# Calculated maximum zone-centre phonon frequency without LO shift, Young's modulus, density and elastic constant C33 for crystals of space group I-4 that contain oxygen

For 10 crystals of space group I-4 that contain oxygen, I give the maximum zone-centre phonon frequency without LO shift, Young's modulus, density and elastic constant C33 below. These are calculated values, obtained with PET-OMat-S as implemented in UPET 0.3.1.

```
crystal   max. phonon at Γ, no LO shift (cm⁻¹)  Young's modulus (GPa)  density (g/cm³)  C33 (GPa)
VCu4O4                                   695.7                     66            5.840     102.50
Na4VO4                                   752.1                     42            2.119      55.53
LiMnAsO4                                 761.1                     46            3.345      56.43
LiCdAsO4                                 762.2                     44            4.069      54.29
LiFeAsO4                                 762.6                     43            3.451      54.21
LiZnAsO4                                 767.1                     60            3.728      75.16
WMoPb2O8                                 853.9                     62            7.274      86.89
LiSnBO4                                  886.8                    105            4.129     100.33
LiZnPO4                                  972.9                     73            3.227      88.43
VPO4                                     992.2                     22            2.245      26.39
```

I see a tendency for a higher Young's modulus to go with a higher elastic constant C33. It is not without exceptions. LiCdAsO4 and Na4VO4 do not fit the tendency. With 44 GPa against 42 GPa, LiCdAsO4 has the higher Young's modulus, while its elastic constant C33 of 54.29 GPa is lower than the 55.53 GPa of Na4VO4. I find the highest elastic constant C33 for VCu4O4 (102.50 GPa) and the lowest for VPO4 (26.39 GPa).